This table gives calculated band gaps for 10 crystals that contain fluorine. The method is PBEsol, and the calculations were done in VASP 6.6.1. Relaxation of the structures was done earlier, using PBE. No calculation lies behind the mean atomic mass. It follows directly from the formula.

```
crystal	structure	mean atomic mass (u)	band gap (eV)
YF3	Pnma	36.48	7.45
Sr3HfF10	Pmmm	45.10	4.99
SrIF	P4/nmm	77.84	4.16
BaPbCl2F2	R-3m	75.57	3.50
Mg3Br4F2	I4/mmm	47.84	3.24
Pb2ClOF	Cmme	96.97	2.48
CaMnF4	I4/mcm	28.50	2.26
BaCdBiF	P4/nmm	119.43	0.16
CsAgF3	I4/mcm	59.55	0.00
CoF3	R-3c	28.98	0.00
```

Knowing the mean atomic mass of a crystal here says little about its band gap.

Such calculations leave open whether every one of these crystals can be made. Some of them exist only on paper.